**Maximum shift of a host atom and defect formation energy for a set of point defects in crystals that contain nitrogen: calculated values**

For 9 point defects in crystals that contain nitrogen, the maximum shift of a host atom and defect formation energy were calculated with PET-OMat-S using UPET. The results are collected in the following table.

| crystal | crystal structure | defect | max. shift of a host atom (Å) | defect formation energy (eV) |
|---|---|---|---|---|
| Hf2CN | P4/mmm | Hf vacancy (next to 4 C and 2 N), cell of 31 atoms | 0.08 | 5.377 |
| Sc5InN6 | Cmmm | Sc vacancy (site 3 of 3), cell of 23 atoms | 0.16 | 8.879 |
| Ti5SnN6 | C2/m | N vacancy (next to 2 Sn and 4 Ti), cell of 23 atoms | 0.19 | 0.914 |
| YAlGa4N6 | Cm | Ga vacancy (site 2 of 2), cell of 35 atoms | 0.23 | 7.168 |
| MoN | P6_3mc | B interstitial, cell of 33 atoms | 0.23 | 3.389 |
| Sc2AlInN4 | P3m1 | Al vacancy, cell of 31 atoms | 0.33 | 7.694 |
| AlIn3N4 | Pm | N vacancy (site 1 of 4), cell of 31 atoms | 0.36 | 2.112 |
| Al6GaBN8 | P-42m | Al vacancy (site 3 of 3), cell of 31 atoms | 0.60 | 6.441 |
| Si3N4 | I-43d | N interstitial, cell of 29 atoms | 0.63 | 6.571 |

Sorting the crystals by maximum shift of a host atom does not bring out any consistent trend in the defect formation energy. The defect formation energy ranges from 0.914 eV for the N vacancy in Ti5SnN6 to 8.879 eV for the Sc vacancy in Sc5InN6.